**Crystals of space group P6_3/mmc: degree of spin polarisation near the Fermi level and density of states near the Fermi level**

Calculated degree of spin polarisation near the Fermi level and density of states near the Fermi level for 9 crystals of space group P6_3/mmc. Method PBE, program VASP 6.6.1. Geometry from a prior relaxation with PBEsol.

| crystal | degree of spin polarisation (%) | DOS within 0.2 eV of the Fermi level (states/eV per atom) |
|---|---|---|
| MnWSn | 8.3 | 0.81 |
| NiPd3 | 67.3 | 1.86 |
| MnGaPt | 31.2 | 0.58 |
| CsTiBr3 | 86.8 | 0.55 |
| MnFeSn | 48.3 | 1.17 |
| Co | 66.1 | 0.90 |
| MnCoSn | 19.0 | 0.77 |
| Co3Ru | 25.5 | 1.32 |
| MnOsSn | 13.4 | 0.85 |

Checked degree of spin polarisation near the Fermi level against density of states near the Fermi level: no clear connection in these data. The highest degree of spin polarisation near the Fermi level belongs to CsTiBr3 (86.8 %) and the lowest to MnWSn (8.3 %). Averaged over the 5 crystals that contain manganese, the degree of spin polarisation near the Fermi level is 24.0 %. Over the rest it is 61.4 %.